The table lists 11 crystals that contain tantalum. For each one it gives the volume per atom, density of states near the Fermi level and Fermi velocity. All values were calculated with r2SCAN in VASP 6.6.1.

| crystal | structure | volume per atom (Å³) | DOS within 0.2 eV of the Fermi level (states/eV per atom) | mean Fermi velocity (×10⁵ m/s) |
|---|---|---|---|---|
| TaFe2W | Heusler | 13.983 | 0.80 | 2.79 |
| TaWSiC | R3m | 13.549 | 0.69 | 4.35 |
| TaNb | Cmmm | 18.076 | 1.34 | 5.55 |
| TaCu | R-3m | 15.370 | 0.71 | 5.61 |
| TaW | R-3m | 17.413 | 0.98 | 5.22 |
| ScTa | P-3m1 | 20.679 | 1.09 | 2.28 |
| TiTaCu2 | P-6m2 | 14.843 | 0.97 | 2.83 |
| Ta3Cu | Cu3Au type | 16.610 | 1.07 | 3.71 |
| TaCu | P4/mmm | 14.824 | 0.82 | 4.87 |
| ZrTaSi2 | Pmmm | 16.809 | 0.49 | 6.11 |
| TaCuRhRu | P4mm | 14.232 | 0.41 | 4.12 |

TaCuRhRu has the lowest density of states near the Fermi level of all entries. TaNb has the highest density of states near the Fermi level. Compare the density of states near the Fermi level and volume per atom columns. Mostly, where the density of states near the Fermi level is higher, the volume per atom is larger too. Take TaCu (P4/mmm) and ZrTaSi2. The density of states near the Fermi level of TaCu (P4/mmm) is higher (0.82 states/eV per atom vs. 0.49 states/eV per atom), but its volume per atom is smaller (14.824 Å³ vs. 16.809 Å³). This goes against the trend.